**Computed values of density and mean nearest-neighbour distance for crystals that contain germanium**

This table records the density and mean nearest-neighbour distance calculated for 13 crystals that contain germanium. VASP was used with PBEsol throughout. The column of mean atomic mass was derived from the formulas alone.

| crystal | structure | density (g/cm³) | mean atomic mass (u) | mean nearest-neighbour distance (Å) |
|---|---|---|---|---|
| Ba4Mg2In2Si3Ge | Fmm2 | 4.5 | 82.04 | 2.95 |
| SrAuPdGe2 | I-4m2 | 8.8 | 107.25 | 2.72 |
| GeAs | rock salt | 6.4 | 73.78 | 2.68 |
| W3Si5Ge | Cm | 10.3 | 84.95 | 2.60 |
| Si5Ge3Sn4 | Cm | 4.3 | 69.43 | 2.47 |
| Nb4Co7Ge6 | Im-3m | 9.1 | 71.76 | 2.46 |
| Zn2NiAuGe2 | R3m | 9.0 | 88.61 | 2.42 |
| Si3Ge5 | P1 | 4.7 | 55.93 | 2.40 |
| MgAu2GeS4 | I-42m | 6.0 | 77.39 | 2.33 |
| GeSnTeS3 | P1 | 4.1 | 69.19 | 2.32 |
| HfNb5Ge3C3 | P3m1 | 7.3 | 74.75 | 2.27 |
| TiSi2GeO8 | P-1 | 4.8 | 25.39 | 1.80 |
| Li2Ta2SiGeO10 | C2 | 5.4 | 39.78 | 1.79 |

The mean nearest-neighbour distance ranged from 1.79 Å for Li2Ta2SiGeO10 to 2.95 Å for Ba4Mg2In2Si3Ge. The mean nearest-neighbour distance tended to follow the mean atomic mass. Crystals whose mean atomic mass was higher generally showed a larger mean nearest-neighbour distance. The tendency did not hold for Zn2NiAuGe2 and GeAs. Zn2NiAuGe2 had a mean atomic mass of 88.61 u and a mean nearest-neighbour distance of 2.42 Å, while GeAs had 73.78 u and 2.68 Å, so the higher mean atomic mass came with the smaller mean nearest-neighbour distance. Another exception concerned MgAu2GeS4 and Si5Ge3Sn4. Although MgAu2GeS4 had the higher mean atomic mass, at 77.39 u against 69.43 u, its mean nearest-neighbour distance was smaller, at 2.33 Å against 2.47 Å for Si5Ge3Sn4.